The following table reports the electron affinity, ionisation energy and band gap of 9 films with (10-10) faces. All values were computed at the LDA level with VASP 6.6.1. The crystal structures had previously been relaxed with PBEsol.

| crystal | crystal structure | film | electron affinity (eV) | ionisation energy (eV) | band gap (eV) |
|---|---|---|---|---|---|
| GaN(10-10) | wurtzite | 8.3 Å | 4.40 | 6.0 | 1.63 |
| AlN(10-10) | wurtzite | 16.2 Å | 3.18 | 5.9 | 2.77 |
| ZnSe(10-10) | wurtzite | 6.9 Å | 4.11 | 5.9 | 1.76 |
| HgSe(10-10) | P3_121 | 13.5 Å | 5.00 | 5.8 | 0.84 |
| Zn2SeS(10-10) | P6_3mc | 16.8 Å | 4.31 | 5.7 | 1.42 |
| InN(10-10) | wurtzite | 9.2 Å | 5.13 | 5.5 | 0.33 |
| CdTe(10-10) | wurtzite | 15.9 Å | 4.38 | 5.4 | 1.05 |
| BP(10-10) | wurtzite | 8.3 Å | 4.69 | 5.3 | 0.62 |
| CaLiP(10-10) | P-62m | 18.0 Å | 2.12 | 3.1 | 0.96 |

The band gap ranges from 0.33 eV for InN(10-10) to 2.77 eV for AlN(10-10). The electron affinity tends to be smaller where the band gap is larger, although the trend is not strict. Not all crystals follow this pattern. The band gap is larger for GaN(10-10) (1.63 eV) than for CaLiP(10-10) (0.96 eV), whereas the electron affinity of GaN(10-10) (4.40 eV) is larger than that of CaLiP(10-10) (2.12 eV).